**Computed electron affinity, ionisation energy, mean nearest-neighbour distance and band gap of some films with (110) faces**

The table below lists the electron affinity, ionisation energy, mean nearest-neighbour distance and band gap of 8 films with (110) faces, as calculated with PBE in VASP 6.6.1.

\begin{tabular}{lrrrrrr}
\hline
crystal & crystal structure & film & electron affinity (eV) & ionisation energy (eV) & mean nearest-neighbour distance (Å) & band gap (eV) \\
\hline
TaAlO4(110) & I4\_1md & 4.6 Å & 4.13 & 8.0 & 1.848 & 3.880 \\
Si7Te2S12(110) & – & 14 Å, Te at the surface & 4.12 & 5.8 & 2.162 & 1.670 \\
BP(110) & zinc blende & 16.1 Å & 5.10 & 5.5 & 1.947 & 0.392 \\
NaBr(110) & rock salt & 8.5 Å & 2.43 & 6.1 & 2.890 & 3.650 \\
TiO2(110) & I4\_1/amd & 6.7 Å & 4.36 & 6.5 & 1.858 & 2.182 \\
ZnSiP2(110) & I-42d & 9.6 Å & 4.57 & 5.6 & 2.264 & 1.005 \\
YN(110) & rock salt & 6.9 Å & 1.91 & 2.9 & 2.234 & 0.947 \\
Na2Se(110) & antifluorite & 9.7 Å & 2.59 & 4.6 & 2.893 & 2.009 \\
\hline
\end{tabular}

- The band gap ranges from 0.392 eV for BP(110) to 3.880 eV for TaAlO4(110).
- On the whole, the ionisation energy is higher where the band gap is larger, though the tendency is not without exceptions.
- Compare Na2Se(110) with ZnSiP2(110). The band gap of Na2Se(110) is 2.009 eV, that of ZnSiP2(110) 1.005 eV, and yet the ionisation energy of Na2Se(110) (4.6 eV) is lower than that of ZnSiP2(110) (5.6 eV).